# Table of maximum zone-centre phonon frequency without LO shift, formation energy, static permittivity and minimum optical phonon frequency for crystals of three elements

For 6 crystals of three elements, I ran PW91 calculations in VASP and collected the maximum zone-centre phonon frequency without LO shift, formation energy, static permittivity and minimum optical phonon frequency in the table below.

| crystal | structure | max. phonon at Γ, no LO shift (cm⁻¹) | formation energy (eV/atom) | static relative permittivity | min. optical phonon at Γ (cm⁻¹) |
|---|---|---|---|---|---|
| MgGeN2 | R-3m | 652.70 | -0.3693 | 24.2 | 202.22 |
| TiNiGe | half-Heusler | 273.45 | -0.6965 | 29.1 | 233.54 |
| ZrPtGe | half-Heusler | 201.18 | -1.0216 | 21.6 | 169.34 |
| Na3LiI4 | P-43m | 248.02 | -1.3501 | 4.6 | 28.56 |
| Na3LiBr4 | P-43m | 272.27 | -1.6254 | 4.2 | 43.76 |
| LaScO3 | P3m1 | 568.18 | -3.4377 | 25.4 | 125.20 |

There is a tendency for the minimum optical phonon frequency to be higher where the static permittivity is higher. Na3LiI4 has a higher static permittivity than Na3LiBr4 (4.6 vs. 4.2), yet the minimum optical phonon frequency of Na3LiI4 is lower: 28.56 cm⁻¹ vs. 43.76 cm⁻¹. TiNiGe has the highest static permittivity in the table at 29.1, and Na3LiBr4 the lowest static permittivity at 4.2.